### The density of states near the Fermi level and work function of films that contain cobalt

For 13 films that contain cobalt, we calculated the density of states near the Fermi level and work function with HSE06, using the unnamed code. The results are collected in the table below. All structures were taken from an earlier relaxation with r2SCAN.

```
crystal             crystal structure    film  DOS within 0.2 eV of the Fermi level (states/eV per atom)  work function (eV)
Al5Co4Ru(110)                  P4/mmm   8.1 Å                                                        0.4                 4.7
HfCo4Ge6(001)                   I-42m   8.5 Å                                                        0.4                 5.0
Al4CoIr2(0001)                   R-3m   6.6 Å                                                        0.5                 4.4
Al4GaCo5(110)                  P4/mmm   8.0 Å                                                        0.3                 4.7
Fe2Co3Ge(10-10)                 P-3m1  10.3 Å                                                        0.2                 4.3
Ta8Co(110)                     I4/mmm   6.8 Å                                                        0.8                 5.0
Ta5CoMo4(110)                  P4/mmm   6.8 Å                                                        0.7                 4.8
ZrCoBC(100)                    P4/nmm   8.4 Å                                                        0.2                 4.3
CoS(10-10)                  NiAs type  11.4 Å                                                        0.2                 5.2
Ti2CoNi2Si4(11-20)               P3m1   3.8 Å                                                        0.4                 4.2
TaAlCo2(110)                  Heusler   4.2 Å                                                        0.2                 4.8
Al5CoRu4(110)                  P4/mmm   4.2 Å                                                        0.4                 4.7
CoPt3(111)                 Cu3Au type   4.4 Å                                                        0.4                 5.3
```

Comparing the work function with the density of states near the Fermi level, no clear trend emerges across these crystals.